## Calculated band gaps of crystals that contain tin

For 7 crystals that contain tin, the table gives the band gaps obtained from vdW-DF-cx calculations in Quantum ESPRESSO. Relaxation of the crystal structures had been done beforehand with r2SCAN. The mean atomic mass is not a calculated result but follows from the formula.

```
crystal      structure  band gap (eV)  mean atomic mass (u)
GaAgSnS4           I-4           1.41                    61
NaGaSnS4           I-4           2.37                    49
SnTe         rock salt           0.00                   123
NaLiSn4Cl10       I422           2.70                    54
SiGe2Sn3            Cm           0.00                    88
LiGaSnS4           I-4           2.24                    46
GaAuSnS4           I-4           0.87                    73
```

The mean atomic mass and the band gap tend to move in opposite directions: crystals with a higher mean atomic mass mostly show a smaller band gap. An exception is NaLiSn4Cl10 against LiGaSnS4: NaLiSn4Cl10 has the higher mean atomic mass of the two (54 u against 46 u), yet its band gap of 2.70 eV is larger than that of LiGaSnS4 (2.24 eV).